Computed density of states near the Fermi level and Fermi velocity for crystals of space group R3m

Below are 10 crystals of space group R3m with their density of states near the Fermi level and Fermi velocity. The values come from calculations with rev-vdW-DF2, run in Quantum ESPRESSO 7.5. The mean atomic mass is not a calculated result. It follows from the formula.

| crystal | DOS within 0.2 eV of the Fermi level (states/eV per atom) | mean Fermi velocity (×10⁵ m/s) | mean atomic mass (u) |
|---|---|---|---|
| NbSiC2 | 0.56 | 2.97 | 36.25 |
| AgInTe2 | 0.51 | 5.84 | 119.47 |
| Ni2AsI | 1.11 | 2.60 | 79.80 |
| PdPtSe2 | 0.55 | 6.33 | 114.86 |
| InBSbP | 0.34 | 8.31 | 69.59 |
| NbC | 0.44 | 3.02 | 52.46 |
| GePbSeC | 0.36 | 7.74 | 92.70 |
| SiPbBiSb | 0.35 | 9.26 | 141.51 |
| TaC | 0.35 | 3.20 | 96.48 |
| AlAuIN | 0.33 | 6.35 | 91.21 |

The density of states near the Fermi level ranges from 0.33 states/eV per atom for AlAuIN to 1.11 states/eV per atom for Ni2AsI. Most pairs of crystals follow one pattern. The one with the higher density of states near the Fermi level has the lower Fermi velocity. An exception is SiPbBiSb. It has a higher density of states near the Fermi level than AlAuIN (0.35 states/eV per atom and 0.33 states/eV per atom), yet a higher Fermi velocity (9.26 ×10⁵ m/s and 6.35 ×10⁵ m/s). PdPtSe2 against NbC is a further exception. For PdPtSe2 the density of states near the Fermi level is 0.55 states/eV per atom, for NbC it is 0.44 states/eV per atom, so PdPtSe2 has the higher density of states near the Fermi level. The Fermi velocity of PdPtSe2 is 6.33 ×10⁵ m/s, which is higher than 3.02 ×10⁵ m/s. NbSiC2 and PdPtSe2 nearly match in density of states near the Fermi level, at 0.56 states/eV per atom and 0.55 states/eV per atom. They differ clearly in Fermi velocity, at 2.97 ×10⁵ m/s and 6.33 ×10⁵ m/s.

These calculations do not tell whether each crystal can be made. Some of them exist only on paper.